Using CP2K 2026.2, we computed the minimum direct gaps of 10 crystals that contain platinum at the PBE level. The results are listed in the table. All calculations were performed on structures that had previously been relaxed with PBEsol. The mean atomic mass listed in the table is not a calculated quantity but follows directly from the chemical formula.

```
crystal,structure,mean atomic mass (u),minimum direct gap (eV)
RbKPtI6,F-43m,120.1,0.3
PdPtSe4,P2_1/c,102.9,0.4
YPtSb,half-Heusler,135.2,0.4
Zr4Hf2Ni3Pt3Ge6,P-4m2,106.6,0.5
PtAs2,Pa-3,115.0,1.0
PtSnS4,Imma,73.7,1.1
Rb4PdPtC4,C2/m,69.1,1.3
CsRbPt3S4,Fmm2,103.5,1.6
Mg2Pt3O8,R-3m,58.6,1.8
Sr2PtTeO6,C2/m,59.4,2.2
```

A higher mean atomic mass is, for most of the crystals, accompanied by a smaller minimum direct gap. Comparing PtAs2 and PdPtSe4 shows a deviation from this behaviour, since PtAs2 combines a higher mean atomic mass (115.0 u against 102.9 u) with a minimum direct gap that is larger (1.0 eV against 0.4 eV). A similar inversion also appears for CsRbPt3S4 relative to PtSnS4: its mean atomic mass is higher (103.5 u against 73.7 u), while its minimum direct gap of 1.6 eV is larger than the value of 1.1 eV obtained for PtSnS4. Although the mean atomic mass is almost identical for PdPtSe4 (102.9 u) and CsRbPt3S4 (103.5 u), the minimum direct gap differs markedly, at 0.4 eV and 1.6 eV, respectively. Values of the minimum direct gap span the interval between 0.3 eV, found for RbKPtI6, and 2.2 eV, found for Sr2PtTeO6.